## Substitution energy and maximum atomic spin moment: point defects in crystals that contain nitrogen

This table holds calculated substitution energy and maximum atomic spin moment for 10 point defects in crystals that contain nitrogen. The method is PBEsol, and the program is VASP.

```
crystal	crystal structure	defect	substitution energy (eV)	max. spin moment of an atom (μB)
GaAl3N4	P-42m	Pb-doped, −3% biaxial strain in the (001) plane, cell of 32 atoms	5.13	0.1
TiSi5N8	Pm	S-doped, cell of 28 atoms	3.29	0.5
Ti2CrN3	P-3m1	W-doped, cell of 24 atoms	0.83	1.8
GaBN2	P3m1	Sn-doped, cell of 48 atoms	4.49	0.2
ScInN2	Cm	C-doped, cell of 36 atoms	3.70	0.3
SiGeSnN4	Cc	Ga-doped, cell of 28 atoms	-0.57	0.1
WMoN2	Pmm2	Cr-doped, cell of 32 atoms	-0.49	1.8
Si2GeN4	P2_1/m	V-doped, cell of 28 atoms	1.90	0.9
SiGe5N8	I-4	Ga-doped, cell of 28 atoms	0.66	0.1
Al2GaN3	P3m1	Hg-doped, cell of 48 atoms	7.09	0.2
```

The substitution energy and the maximum atomic spin moment vary here without any clear connection. If we group by whether the crystals contain gallium, the 3 that do average 0.2 μB in maximum atomic spin moment, and the others 0.8 μB. The energies are for neutral defects, and the reference for added or removed atoms is the pure elements.